We start from 16 crystals of space group Cmcm that contain oxygen. For each of them the table gives the formation energy and maximum atomic spin moment, calculated at the PBE+U level with VASP 6.6.1.

| crystal | formation energy (eV/atom) | max. spin moment of an atom (μB) |
|---|---|---|
| Gd3BrO4 | −3.66 | 6.8 |
| SrCrSi2O7 | −2.94 | 2.2 |
| SrLaFeO4 | −2.93 | 4.2 |
| La3MnNiO8 | −2.79 | 2.0 |
| Sr4NiCuO6 | −2.37 | 1.4 |
| LiHfNiO4 | −2.34 | 1.6 |
| Li2V2MnO7 | −2.27 | 4.6 |
| Ca3CrIr2O9 | −2.19 | 2.9 |
| CrGa2O5 | −2.11 | 2.1 |
| K2MnO3 | −1.83 | 3.0 |
| Na4GaFeO5 | −1.80 | 4.2 |
| Rb3MnPtO4 | −1.58 | 3.8 |
| Li4NiAuO5 | −1.54 | 1.9 |
| Rb3MnCuO4 | −1.54 | 3.8 |
| NaMnTlO4 | −1.45 | 2.9 |
| Cs3NiCuO4 | −1.29 | 0.0 |

We looked for a link between the formation energy and the maximum atomic spin moment in this table and found none that is clear. The formation energy is highest for Cs3NiCuO4, at −1.29 eV/atom, and lowest for Gd3BrO4, at −3.66 eV/atom. Split the table into the 3 crystals that contain strontium and the rest. The mean formation energy is −2.75 eV/atom in the first group and −2.03 eV/atom in the second.